For 6 crystals that contain tin, the Debye temperature, longitudinal speed of sound and band gap given below were calculated at the PBEsol level using VASP 6.6.1.

| crystal | elastic Debye temperature (K) | longitudinal speed of sound (km/s) | band gap (eV) |
|---|---|---|---|
| In2Sn (antifluorite) | 120 | 2.8 | 0.0 |
| GeSn2Se4 (C2/m) | 190 | 3.4 | 0.0 |
| Si3Sn (Cmcm) | 416 | 6.2 | 0.2 |
| Si2SnC (I-42d) | 498 | 6.7 | 0.0 |
| SnSiO4 (P2_12_12) | 691 | 8.1 | 2.5 |
| Si5SnN8 (R-3m) | 1040 | 10.7 | 2.4 |

Crystals with a higher longitudinal speed of sound tend to have a larger band gap as well. The tendency does not hold for Si2SnC and Si3Sn. Although Si2SnC has a higher longitudinal speed of sound (6.7 km/s, against 6.2 km/s for Si3Sn), its band gap of 0.0 eV is smaller than the 0.2 eV of Si3Sn.